Below are the maximum gap near the Fermi level and distance to the site's neighbours for 8 antimony-doped crystals. I computed every value with rev-vdW-DF2 in Quantum ESPRESSO 7.5.

| crystal | crystal structure | defect | max. gap near the Fermi level (eV) | mean distance to neighbours (Å) |
|---|---|---|---|---|
| GeBi4Te7 | P-3m1 | Sb-doped, cell of 36 atoms | 0.4 | 3.1841 |
| PbSe | Cmcm | Sb-doped, cell of 24 atoms | 0.4 | 3.1640 |
| Sc2Ge2Te5 | P-3m1 | Sb-doped, cell of 36 atoms | 0.5 | 2.8742 |
| Mo4Te7S | P3m1 | Sb-doped, cell of 36 atoms | 0.2 | 2.8740 |
| Mo2SeS3 | P-6m2 | Sb-doped, cell of 36 atoms | 0.4 | 2.8011 |
| W3MoSe8 | P-6m2 | Sb-doped, cell of 36 atoms | 0.7 | 2.7483 |
| SiSn2S4 | P2_1/c | Sb-doped, cell of 28 atoms | 1.1 | 2.7031 |
| Al8Se7S | Pm | Sb-doped, cell of 32 atoms | 0.9 | 2.6400 |

I get the smallest maximum gap near the Fermi level for Sb-doped Mo4Te7S (0.2 eV) and the largest maximum gap near the Fermi level for Sb-doped SiSn2S4 (1.1 eV). On the whole the distance to the site's neighbours falls as the maximum gap near the Fermi level rises, with some exceptions. I note Sb-doped GeBi4Te7 as an exception. Against Sb-doped Mo4Te7S, it has the larger maximum gap near the Fermi level (0.4 eV against 0.2 eV), while its distance to the site's neighbours is larger (3.1841 Å against 2.8740 Å).